The table lists bulk modulus and lattice parameter c for 11 crystals of space group Cc that contain phosphorus. All values were calculated with PET-OMAD-S in UPET 0.3.1.

```json
[
  {"crystal": "TaNb2P3", "bulk modulus (GPa)": 184.88, "c (Å)": 6.108},
  {"crystal": "Ga2BP3", "bulk modulus (GPa)": 100.21, "c (Å)": 6.186},
  {"crystal": "GaIn2AsP2", "bulk modulus (GPa)": 64.70, "c (Å)": 6.711},
  {"crystal": "Al2AsP", "bulk modulus (GPa)": 75.70, "c (Å)": 6.822},
  {"crystal": "Al3As2P", "bulk modulus (GPa)": 72.21, "c (Å)": 6.862},
  {"crystal": "Al4As3P", "bulk modulus (GPa)": 70.91, "c (Å)": 6.888},
  {"crystal": "ZnSnAsP", "bulk modulus (GPa)": 63.84, "c (Å)": 7.031},
  {"crystal": "ZnSnSbP", "bulk modulus (GPa)": 55.88, "c (Å)": 7.229},
  {"crystal": "AgHgPS3", "bulk modulus (GPa)": 36.69, "c (Å)": 7.602},
  {"crystal": "In4AsP3", "bulk modulus (GPa)": 61.38, "c (Å)": 8.049},
  {"crystal": "In2CdSnAs3P", "bulk modulus (GPa)": 54.91, "c (Å)": 8.513}
]
```

Compare the two ends. TaNb2P3 shows the highest bulk modulus, 184.88 GPa. AgHgPS3 shows the lowest bulk modulus, 36.69 GPa. Bulk modulus and lattice parameter c tend to move in opposite directions. Where the bulk modulus is higher, the lattice parameter c is mostly smaller. Not every crystal fits. Al3As2P has a higher bulk modulus than GaIn2AsP2 (72.21 GPa against 64.70 GPa), but a larger lattice parameter c (6.862 Å against 6.711 Å).